## Computed values of surface energy and mean nearest-neighbour distance for films that contain palladium

The surface energy and mean nearest-neighbour distance of 8 films that contain palladium were obtained from SevenNet-l3i5 calculations run in SevenNet, and the results are tabulated here.

```
crystal         crystal structure    film  surface energy (J/m²)  mean nearest-neighbour distance (Å)
Fe3CoNiPd(010)                 Cm   3.6 Å                   1.66                                 2.40
PdPtTe4(001)               P2_1/c   9.9 Å                   0.14                                 2.72
Cu3Pd(111)             Cu3Au type   6.4 Å                   1.19                                 2.58
NiPdGe2(100)               Pmn2_1   7.0 Å                   1.00                                 2.41
HfPdSi(010)                  Pnma   5.8 Å                   1.87                                 2.53
Pd2TeSe(11-20)              P-6m2   6.1 Å                   0.33                                 2.60
Ca2MgPdPt(100)               Imm2   4.3 Å                   0.67                                 2.69
In3Pd2(0001)                P-3m1  16.9 Å                   0.59                                 2.78
```

Of the crystals in the table, In3Pd2(0001) had the largest mean nearest-neighbour distance, at 2.78 Å, and Fe3CoNiPd(010) the smallest, at 2.40 Å. Crystals with a higher surface energy mostly had a smaller mean nearest-neighbour distance. Cu3Pd(111) and NiPdGe2(100) went against this. With a surface energy of 1.19 J/m², Cu3Pd(111) exceeded NiPdGe2(100), at 1.00 J/m², yet the mean nearest-neighbour distance of Cu3Pd(111) was 2.58 Å and thus larger than the 2.41 Å of NiPdGe2(100).